## Longitudinal speed of sound and elastic constant C11 for a set of crystals that contain zinc

Calculations with LDA in SIESTA 5.4.2 were performed for 11 crystals that contain zinc, and the resulting longitudinal speed of sound and elastic constant C11 are collected in the table below.

| crystal | structure | longitudinal speed of sound (km/s) | C11 (GPa) |
|---|---|---|---|
| Mg2ZnCdO4 | P4/mmm | 7.17 | 301.9 |
| TiZn2 | cubic Laves | 6.21 | 269.2 |
| ZnRh | CsCl type | 5.68 | 298.4 |
| TaZn3 | Cu3Au type | 5.22 | 268.6 |
| ZnSnAs2 | I-42d | 4.38 | 91.4 |
| YZn | CsCl type | 4.15 | 85.6 |
| Zn2TeSe | R3m | 4.09 | 99.3 |
| ZnHgS2 | P6_3mc | 3.98 | 95.3 |
| Zn2PBr | P3m1 | 3.87 | 100.2 |
| ZnAu3 | Cu3Au type | 3.56 | 193.7 |
| ZnCd3Te4 | P-43m | 3.43 | 62.2 |

A higher longitudinal speed of sound tends to go with a higher elastic constant C11 in this table. This does not hold for ZnSnAs2 and ZnAu3. The longitudinal speed of sound of ZnSnAs2 is higher (4.38 km/s against 3.56 km/s), but its elastic constant C11 is lower (91.4 GPa against 193.7 GPa). YZn and Zn2PBr constitute a further counterexample. The higher longitudinal speed of sound is obtained for YZn, at 4.15 km/s compared with 3.87 km/s for Zn2PBr. Nevertheless, the elastic constant C11 of YZn (85.6 GPa) is lower than the 100.2 GPa calculated for Zn2PBr.